The density of states near the Fermi level, mean nearest-neighbour distance and energy above the bulk of sheets that contain sulfur

Calculations with PBE+D3(BJ) in the unnamed code give the density of states near the Fermi level, mean nearest-neighbour distance and energy above the bulk of the 9 sheets that contain sulfur listed below.

```
crystal	form	DOS within 0.2 eV of the Fermi level (states/eV per atom)	mean nearest-neighbour distance (Å)	energy above the bulk (J/m²)
Nb2TeS3	2 layers	0.76	2.5127	0.58
NbWSe2S2	3 layers	0.54	2.4616	0.69
HfTaSe3S	2 layers	0.34	2.5488	0.54
Mo4Te6SeS	2 layers	0.33	2.6220	0.58
Ti4TeSe3S4	single layer	0.28	2.4663	0.53
TiSeS	5 layers	0.25	2.4504	0.57
TiSnSe3S	3 layers	0.22	2.5393	0.39
ZnSiCS	5 layers	0.22	1.9536	0.51
Ta2PdSe3S3	single layer	0.15	2.4470	0.53
```

The density of states near the Fermi level and the energy above the bulk tend to rise together: a higher density of states near the Fermi level usually comes with a higher energy above the bulk. Compare TiSnSe3S with Ta2PdSe3S3: a higher density of states near the Fermi level for TiSnSe3S (0.22 states/eV per atom against 0.15 states/eV per atom) comes with a lower energy above the bulk (0.39 J/m² against 0.53 J/m²). Averaged over the 3 crystals that contain titanium, the energy above the bulk is 0.50 J/m². For the remaining crystals it is 0.57 J/m².